This table holds the lattice parameter b and volume per atom that I calculated for 17 crystals of space group P2_1/m that contain silicon. The calculations were done with PET-OMAD-S in UPET 0.3.1. Unlike the other values, the mean atomic mass follows from the formula alone.

\begin{tabular}{lrrr}
\hline
crystal & b (Å) & mean atomic mass (u) & volume per atom (Å³) \\
\hline
SiGe2Sb4 & 4.19 & 94.3 & 31.7 \\
Si2GeSb4 & 4.16 & 88.0 & 31.3 \\
TiIrSi2 & 3.95 & 74.1 & 13.9 \\
ZrTiSi2 & 3.69 & 48.8 & 16.0 \\
Si2GeP4 & 3.67 & 36.1 & 21.7 \\
Pt2SiGe & 3.64 & 122.7 & 15.5 \\
TiPdSi2 & 3.62 & 52.6 & 14.6 \\
TiTaSi4 & 3.59 & 56.9 & 14.2 \\
PtIrSi2 & 3.56 & 110.9 & 14.5 \\
PdPtSi2 & 3.55 & 89.4 & 14.7 \\
NiPtSiGe & 3.55 & 88.6 & 14.0 \\
CoPt3Si4 & 3.55 & 94.6 & 14.0 \\
Si3C & 3.52 & 24.1 & 15.1 \\
NiPdSi2 & 3.43 & 55.3 & 13.2 \\
CoPdSi2 & 3.37 & 55.4 & 12.9 \\
Ti2SiC & 3.03 & 34.0 & 12.6 \\
Ge2SiN4 & 3.02 & 32.8 & 11.7 \\
\hline
\end{tabular}

Sorting by lattice parameter b shows a tendency: the crystals with a larger lattice parameter b mostly have a larger volume per atom. An exception is TiIrSi2: its lattice parameter b (3.95 Å) is larger than that of Si3C (3.52 Å), yet its volume per atom (13.9 Å³) is smaller than that of Si3C (15.1 Å³). I find the largest lattice parameter b for SiGe2Sb4 (4.19 Å) and the smallest for Ge2SiN4 (3.02 Å).